We report calculated Fermi velocities for 7 crystals that contain rhenium. Calculations used LDA in GPAW. Unlike the other columns, the mean atomic mass follows from the chemical formula rather than from calculation.

```json
[
  {"crystal": "ReW3 (R-3m)", "mean atomic mass (u)": 184, "mean Fermi velocity (×10⁵ m/s)": 6.70},
  {"crystal": "Re2W (I4/mmm)", "mean atomic mass (u)": 185, "mean Fermi velocity (×10⁵ m/s)": 6.71},
  {"crystal": "GaCo2Re (Heusler)", "mean atomic mass (u)": 93, "mean Fermi velocity (×10⁵ m/s)": 1.66},
  {"crystal": "ReW2 (Fmmm)", "mean atomic mass (u)": 185, "mean Fermi velocity (×10⁵ m/s)": 7.04},
  {"crystal": "TiRe (Cmmm)", "mean atomic mass (u)": 117, "mean Fermi velocity (×10⁵ m/s)": 4.78},
  {"crystal": "Co2ReSi (Heusler)", "mean atomic mass (u)": 83, "mean Fermi velocity (×10⁵ m/s)": 1.94},
  {"crystal": "TaRe2 (I4/mmm)", "mean atomic mass (u)": 184, "mean Fermi velocity (×10⁵ m/s)": 6.56}
]
```

The highest Fermi velocity is found for ReW2, the lowest Fermi velocity for GaCo2Re. The data show a general trend of Fermi velocity rising with mean atomic mass.

For GaCo2Re and Co2ReSi the trend does not hold: GaCo2Re has the higher mean atomic mass (93 u, 83 u for Co2ReSi), and its Fermi velocity of 1.66 ×10⁵ m/s is lower than the 1.94 ×10⁵ m/s of Co2ReSi. For the subset of 3 crystals that contain tungsten, the mean Fermi velocity is 6.82 ×10⁵ m/s. For the remaining crystals it is 3.73 ×10⁵ m/s.